## Table of crystals of space group Cm with band gap, volume per atom and formation energy

For 6 crystals of space group Cm I calculated the band gap, volume per atom and formation energy with PBE, using CP2K, and collected the results in the table below. The mean atomic mass isn't a calculated result. It follows directly from the chemical formula.

```
crystal      band gap (eV)  volume per atom (Å³)  formation energy (eV/atom)  mean atomic mass (u)
Zn2Hg3Se2S3          0.000                 25.55                      −0.419                    99
Hf4TeSe2S5           0.190                 24.52                      −1.476                    97
Al3Ga2As3P2          1.482                 22.61                      −0.493                    51
AlIn2N3              0.595                 14.19                      −0.373                    50
Al3BiO6              0.377                 11.99                      −2.217                    39
YSc3AlN5             0.284                 11.67                      −1.681                    32
```

In this set, Zn2Hg3Se2S3 has the largest volume per atom, 25.55 Å³, and YSc3AlN5 the smallest, 11.67 Å³. Here the order by mean atomic mass and the order by volume per atom are identical for every crystal in the table. Compare Al3Ga2As3P2 and AlIn2N3. Their mean atomic mass is almost equal, 51 u and 50 u, while the volume per atom is 22.61 Å³ for Al3Ga2As3P2 and 14.19 Å³ for AlIn2N3.

One thing to watch: PBE tends to give slightly larger volumes than measured, and therefore slightly lower densities.